## Computed density of states near the Fermi level, change in volume per atom and distance to the site's neighbours of point defects in crystals that contain arsenic

We calculated the density of states near the Fermi level, change in volume per atom and distance to the site's neighbours of 12 point defects in crystals that contain arsenic with r2SCAN, using the unnamed plane-wave code, and collected the results in the table below.

| crystal | crystal structure | defect | DOS within 0.4 eV of the Fermi level (states/eV per atom) | change in volume (%) | mean distance to neighbours (Å) |
|---|---|---|---|---|---|
| SrPd2As2 | P4/mmm | 8.33% In | 0.31 | 3.3 | 2.7303 |
| TaSiAs | P4/nmm | 25% Zr | 0.23 | 2.8 | 2.7405 |
| Cu3AsS4 | I-42m | I-doped, cell of 32 atoms | 0.30 | 3.4 | 2.7149 |
| AlAs | NiAs type | Ge-doped, cell of 48 atoms | 0.20 | 0.5 | 2.6698 |
| GaIn3Sb2As2 | Pm | 12.5% Sn | 0.36 | -0.2 | 2.8872 |
| Ta2AsP | Imm2 | Hf-doped, cell of 36 atoms | 0.19 | 0.7 | 2.6124 |
| LaOs4As12 | Im-3 | Zn-doped, cell of 34 atoms | 0.26 | 0.5 | 2.6335 |
| Ti4As3 | I-43d | Sc-doped, cell of 28 atoms | 0.73 | 1.2 | 2.7958 |
| TlBAsP | R3m | 14.3% Ge | 0.13 | -1.1 | 2.2281 |
| Ga4In2Sb5As | Pm | 10% Sn | 0.11 | -0.3 | 2.7182 |
| SrCu4As2 | R-3m | 12.5% S | 0.21 | -0.6 | 2.4189 |
| Ga2In2Sb3As | R3m | Zn-doped, cell of 32 atoms | 0.11 | -2.0 | 2.6126 |

The distance to the site's neighbours tended to rise with the density of states near the Fermi level. The comparison of SrCu4As2 with 12.5% S with Ga4In2Sb5As with 10% Sn ran counter to this: a density of states near the Fermi level of 0.21 states/eV per atom against 0.11 states/eV per atom came with a distance to the site's neighbours of 2.4189 Å against 2.7182 Å, so the distance to the site's neighbours of SrCu4As2 with 12.5% S was smaller.